PBE calculations in CP2K 2026.2 give the electron affinity and ionisation energy shown below for 10 single layers.

```
crystal       electron affinity (eV)  ionisation energy (eV)
VTeSe                          5.016                   5.306
ZrPtSe4                        5.004                   5.251
CdHgBr4                        4.871                   7.194
Ge4TeSe3                       3.641                   4.660
Sr3CaCd4Br16                   4.161                   7.355
ZrHf3TeSe7                     5.085                   5.254
TiTeSe                         5.364                   5.555
SbAsTe2Se                      4.253                   4.941
TaRhTe4                        4.417                   4.436
LiBiCl4                        4.685                   7.596
```

Values of electron affinity run from 3.641 eV (Ge4TeSe3) up to 5.364 eV (TiTeSe). Across these crystals, the ionisation energy says little about the electron affinity.